Calculated Poisson's ratio, Debye temperature and density for 7 crystals of space group P4/mmm are given in the table. The calculations used PET-OMAD-S as implemented in UPET 0.3.1.

\begin{tabular}{lrrr}
\hline
crystal & Poisson's ratio & elastic Debye temperature (K) & density (g/cm³) \\
\hline
TaNbCN & 0.2867 & 549.2 & 11.6 \\
RhRe & 0.2623 & 448.4 & 17.2 \\
MgZr2IN3 & 0.2706 & 425.2 & 5.9 \\
Si2GeSn & 0.3226 & 305.3 & 5.2 \\
TaAl3 & 0.3511 & 304.2 & 6.7 \\
BaPbF4 & 0.3683 & 215.3 & 6.4 \\
Pb2TeS & 0.2918 & 181.1 & 8.0 \\
\hline
\end{tabular}

The Poisson's ratio ranges from 0.2623 for RhRe to 0.3683 for BaPbF4. On the whole, the Poisson's ratio runs against the Debye temperature: where the Debye temperature is higher, the Poisson's ratio is usually lower. Compare TaAl3 with Pb2TeS. The Debye temperature is 304.2 K for TaAl3 and 181.1 K for Pb2TeS, so it is higher for TaAl3, yet the Poisson's ratio of TaAl3, 0.3511, is higher than the 0.2918 of Pb2TeS.